### Computed band gap and effective hole mass of crystals that contain chlorine

In the following table you will find 11 crystals that contain chlorine together with their band gap and effective hole mass. All of these numbers were calculated with LDA in GPAW. Before these calculations, I relaxed the crystal structures with rev-vdW-DF2.

```
crystal           band gap (eV)  hole mass (mₑ)
Tl2ICl (Amm2)             1.466             0.4
GeSnPCl (Pmn2_1)          0.921             0.5
SnPbCl4 (P2/m)            2.038             1.2
NiCl2 (R-3m)              0.564             1.2
SnCl2 (Pnma)              2.922             1.4
CoIrCl6 (C2)              0.675             1.9
MnPbCl6 (R3)              1.125             2.7
CoBr2Cl (Cmcm)            0.486             3.3
Co2Br5Cl (Amm2)           0.518             3.3
Co2BrCl5 (Amm2)           0.608             6.0
BaGeCl4 (P4/nmm)          2.774             7.7
```

There is no clear tendency linking the band gaps and the effective hole masses of these crystals. Averaged over the 4 crystals that contain cobalt, the band gap is 0.572 eV, compared with 1.687 eV for the remaining crystals.

As a rule, LDA gives band gaps that are smaller than measured ones.